**Mean nearest-neighbour distance and formation energy of crystals that contain cobalt**

For 8 crystals that contain cobalt, the mean nearest-neighbour distance and formation energy were calculated with PBEsol in VASP, and the table gathers the results. The mean atomic mass column is read off the formula, not computed in the runs.

| crystal | mean nearest-neighbour distance (Å) | mean atomic mass (u) | formation energy (eV/atom) |
|---|---|---|---|
| CoCuAgSn (Pmm2) | 2.618 | 87.26 | 0.065 |
| Co2PtRh (P3m1) | 2.528 | 103.96 | 0.065 |
| FeCoNiPd (Pmmm) | 2.525 | 69.97 | −0.010 |
| CoNiCu3Pt (P3m1) | 2.485 | 83.89 | 0.029 |
| HfCoSi (half-Heusler) | 2.476 | 88.50 | −0.631 |
| CoPtSiGe (Pmc2_1) | 2.344 | 88.68 | −0.556 |
| La2CoSnO6 (P4/mmm) | 2.081 | 55.15 | −2.363 |
| AlCo2CuO4 (C2/m) | 1.875 | 34.05 | −1.105 |

A higher formation energy generally goes with a larger mean nearest-neighbour distance here, although individual crystals may not follow it. One pair that goes against it is CoNiCu3Pt and FeCoNiPd. Although CoNiCu3Pt has the higher formation energy, 0.029 eV/atom compared with −0.010 eV/atom, its mean nearest-neighbour distance of 2.485 Å is smaller than the 2.525 Å of FeCoNiPd.